Using GPAW 26.7.0 and PBE0@PBE, I worked out the minimum direct gaps of 6 crystals of space group Cm. The results are gathered in the table. The geometries were relaxed beforehand, using PBE+D3(BJ). The mean atomic mass in the table follows from the formula alone, not from any calculation.

```
crystal	mean atomic mass (u)	minimum direct gap (eV)
Mo2TeS3	69.28	2.35
NbBr2Cl2	64.72	2.52
Bi2I3Br3	129.80	3.63
AlInSe2	74.94	2.48
Sn4Se3S5	72.67	2.37
SiGe5P6	48.09	1.44
```

If I sort the table by minimum direct gap, Bi2I3Br3 comes out on top at 3.63 eV and SiGe5P6 at the bottom at 1.44 eV. Crystals with a larger minimum direct gap mostly turn out to have a higher mean atomic mass as well. The rule does not hold for NbBr2Cl2 compared with Sn4Se3S5. Its minimum direct gap is larger (2.52 eV versus 2.37 eV), but its mean atomic mass is lower (64.72 u versus 72.67 u).